The table below lists the elastic constant C33, transverse speed of sound and elastic constant C44 of 11 crystals that contain niobium. All values were calculated with CHGNet 0.3.0 in the chgnet package.

```
crystal	structure	C33 (GPa)	transverse speed of sound (km/s)	C44 (GPa)
Sr2NbSnO6	P4/mmm	269.46	3.16	42
NbGe2	P6_222	218.50	2.08	25
NbB2	P6/mmm	289.83	2.74	70
Li2TaNbO6	R-3	219.72	3.66	91
NbPbNO2	P4/mmm	308.33	2.67	48
NbN	WC type	668.16	2.74	67
LiNbO3	R-3	88.05	2.02	6
Li2NbSbO6	R-3	198.65	3.79	82
NbN	I4_1md	457.80	3.13	62
Li2NbBiO6	R3	165.92	3.01	63
Hf2TiNbO8	P-42m	355.44	2.49	36
```

The crystal with the highest transverse speed of sound is Li2NbSbO6 (3.79 km/s), and the one with the lowest transverse speed of sound is LiNbO3 (2.02 km/s). Comparing any two crystals in the table, the one with the higher elastic constant C44 will usually have the higher transverse speed of sound too. This is a general pattern rather than a rule without exceptions. NbB2 does not follow this pattern. Its elastic constant C44 of 70 GPa is higher than the 42 GPa of Sr2NbSnO6, yet its transverse speed of sound, 2.74 km/s, is lower than that of Sr2NbSnO6 (3.16 km/s).